This table collects calculated values of longitudinal speed of sound and mean nearest-neighbour distance for 11 crystals of space group Immm. The calculations used MACE-MPA-0 as implemented in MACE.

\begin{tabular}{lrr}
\hline
crystal & longitudinal speed of sound (km/s) & mean nearest-neighbour distance (Å) \\
\hline
GaIn2Te3 & 3.1 & 3.074 \\
In3Au & 2.3 & 2.974 \\
YSc2Sb3 & 4.5 & 2.959 \\
CoNi5Pt2 & 5.3 & 2.584 \\
MnCo5NiPt & 5.5 & 2.551 \\
Co2NiCu2 & 5.4 & 2.490 \\
Co2Ni2Rh & 6.0 & 2.466 \\
CoRu2Si6 & 6.8 & 2.338 \\
Th2ZnN3 & 4.8 & 2.210 \\
Ir3WO8 & 5.8 & 2.000 \\
SiGe2SnO8 & 7.9 & 1.875 \\
\hline
\end{tabular}

The mean nearest-neighbour distance and the longitudinal speed of sound broadly run in opposite directions. One exception is MnCo5NiPt. Its mean nearest-neighbour distance of 2.551 Å exceeds the 2.210 Å of Th2ZnN3, but its longitudinal speed of sound (5.5 km/s) is higher than that of Th2ZnN3 (4.8 km/s).